# Data set: nitrogen vacancies and their outward shift of the neighbours, maximum shift of a host atom and defect formation energy

The table lists 13 nitrogen vacancies together with their outward shift of the neighbours, maximum shift of a host atom and defect formation energy. All values were calculated with PBE in VASP 6.6.1.

| crystal | crystal structure | defect | mean outward shift of neighbours (Å) | max. shift of a host atom (Å) | defect formation energy (eV) |
|---|---|---|---|---|---|
| NbN | Amm2 | N vacancy, −0.75% biaxial strain in the (11-20) plane, cell of 31 atoms | 0.01 | 0.0 | 1.97 |
| Hf3NbN4 | Pm-3m | N vacancy (next to 6 Hf), cell of 31 atoms | 0.00 | 0.0 | 3.12 |
| Hf2TaNbN4 | P3m1 | N vacancy (next to 3 Hf and 3 Ta), cell of 31 atoms | 0.00 | 0.0 | 2.94 |
| Sc2AlGaN4 | R3m | N vacancy (next to 6 Sc), cell of 31 atoms | 0.05 | 0.1 | 3.99 |
| Al2Ga3InN6 | P3m1 | N vacancy (site 4 of 6), cell of 35 atoms | -0.03 | 0.1 | 3.77 |
| Ti3CN2 | P-3m1 | N vacancy, cell of 23 atoms | 0.07 | 0.1 | 2.54 |
| Al2GaN3 | P3m1 | N vacancy (site 4 of 6), cell of 47 atoms | -0.03 | 0.1 | 5.58 |
| AlGa4InN6 | P3m1 | N vacancy (site 2 of 6), cell of 35 atoms | -0.04 | 0.1 | 3.43 |
| Si2GeSn3N8 | Pm | N vacancy (site 3 of 8), cell of 27 atoms | 0.11 | 0.1 | 1.89 |
| TiNb2CN2 | I4mm | N vacancy (next to 2 Nb and 4 Ti), cell of 29 atoms | 0.10 | 0.1 | 2.00 |
| InAlN2 | P3m1 | N vacancy (site 1 of 8), cell of 47 atoms | 0.11 | 0.2 | 4.38 |
| SrN2 | I4/mmm | N vacancy, cell of 23 atoms | -0.45 | 0.4 | 0.68 |
| In3AsPN | P3m1 | N vacancy, cell of 23 atoms | 0.02 | 0.5 | -0.15 |

Does the defect formation energy follow the outward shift of the neighbours? For these crystals, no clear pattern emerges.